## Computed bulk modulus, maximum zone-centre phonon frequency without LO shift, minimum optical phonon frequency and density of crystals that contain scandium

Calculations with LDA in GPAW 26.7.0 yield the bulk modulus, maximum zone-centre phonon frequency without LO shift, minimum optical phonon frequency and density for 10 crystals that contain scandium. These values make up the table.

| crystal | structure | bulk modulus (GPa) | max. phonon at Γ, no LO shift (cm⁻¹) | min. optical phonon at Γ (cm⁻¹) | density (g/cm³) |
|---|---|---|---|---|---|
| SrScGeH | P-6m2 | 59.00 | 866.0 | 103 | 4.385 |
| ScPd2Sn | Heusler | 154.59 | 215.4 | 80 | 9.411 |
| KScO2 | R-3m | 119.62 | 539.1 | 135 | 3.740 |
| YScAlN3 | P3m1 | 216.93 | 674.6 | 151 | 5.138 |
| ScB2C2 | P4/mbm | 206.46 | 1445.0 | 188 | 3.490 |
| ScGaAg2 | Heusler | 118.70 | 225.8 | 105 | 8.312 |
| ScB2 | P6/mmm | 212.09 | 801.0 | 436 | 3.853 |
| BaScGeH | P-6m2 | 54.93 | 754.8 | 105 | 5.021 |
| CaScGeH | P-6m2 | 63.41 | 1159.5 | 90 | 3.643 |
| ScAlO3 | R32 | 226.73 | 688.9 | 216 | 4.077 |

Among these crystals, ScAlO3 reaches the highest bulk modulus. The crystal with the lowest bulk modulus is BaScGeH. As a rule, a higher minimum optical phonon frequency goes with a higher bulk modulus, though the rule need not hold for every pair. BaScGeH and ScPd2Sn form an exception. The minimum optical phonon frequency of BaScGeH (105 cm⁻¹) is higher than that of ScPd2Sn (80 cm⁻¹). Even so, the bulk modulus of BaScGeH (54.93 GPa) is lower than that of ScPd2Sn (154.59 GPa). The bulk modulus falls steadily in the series CaScGeH 63.41 GPa, SrScGeH 59.00 GPa, BaScGeH 54.93 GPa, in which one element descends its group. A mean bulk modulus of 59.11 GPa holds for the 3 crystals that contain germanium. The rest have a mean of 179.30 GPa. With LDA, volumes tend to come out slightly too small. Densities accordingly come out slightly too high.